Calculated values: Debye temperature, density and Young's modulus of crystals that contain nickel

Listed here are 17 crystals that contain nickel together with their Debye temperature, density and Young's modulus. All values were obtained from PET-OMat-S calculations carried out in UPET. Whether every one of these crystals can actually be made is not settled by such calculations. Some are known only on paper.

| crystal | structure | elastic Debye temperature (K) | density (g/cm³) | Young's modulus (GPa) |
|---|---|---|---|---|
| NiPt2Re | P4/mmm | 284.5 | 18.4 | 213.9 |
| Ti4NiPt3Ge4 | R3m | 333.5 | 9.0 | 159.3 |
| CoNiW2 | Pmmm | 356.6 | 15.2 | 258.2 |
| Co2NiPd2 | R3m | 388.5 | 10.1 | 198.2 |
| Ni3Pb2 | R-3m | 229.9 | 11.5 | 96.1 |
| Al6NiRu | P-6m2 | 433.3 | 4.4 | 121.6 |
| FeNiPd2 | P2/m | 411.6 | 10.5 | 217.7 |
| CoNi2Cu4Ir | Pc | 368.4 | 10.9 | 183.0 |
| FeCoNi6B4 | Amm2 | 567.1 | 8.1 | 262.2 |
| MnFe2CoNi8 | Pmm2 | 483.5 | 8.7 | 233.2 |
| La3Ni2 | R-3 | 113.5 | 6.9 | 19.3 |
| Ni4IrSi10 | Immm | 376.4 | 5.7 | 113.2 |
| InNi2Sn | Heusler | 218.1 | 9.2 | 68.1 |
| Mn2CoNi | Pmmm | 545.1 | 8.9 | 285.5 |
| Ni2CuPt | P3m1 | 346.8 | 12.4 | 193.0 |
| Ni3PdSi8 | Pm-3m | 322.6 | 5.0 | 74.9 |
| In2Ni2Au | P3m1 | 229.4 | 10.4 | 88.7 |

Of the crystals listed, FeCoNi6B4 has the highest Debye temperature, at 567.1 K, and La3Ni2 has the lowest, at 113.5 K. Across the table, the Young's modulus is usually higher where the Debye temperature is higher. Against this tendency, the Young's modulus of Ni4IrSi10 is lower than that of NiPt2Re, 113.2 GPa as opposed to 213.9 GPa, even though Ni4IrSi10 has the higher Debye temperature of the two (376.4 K as opposed to 284.5 K). Averaged over the 3 crystals that contain iron, the Debye temperature is 487.4 K. The remaining crystals give a mean of 324.8 K.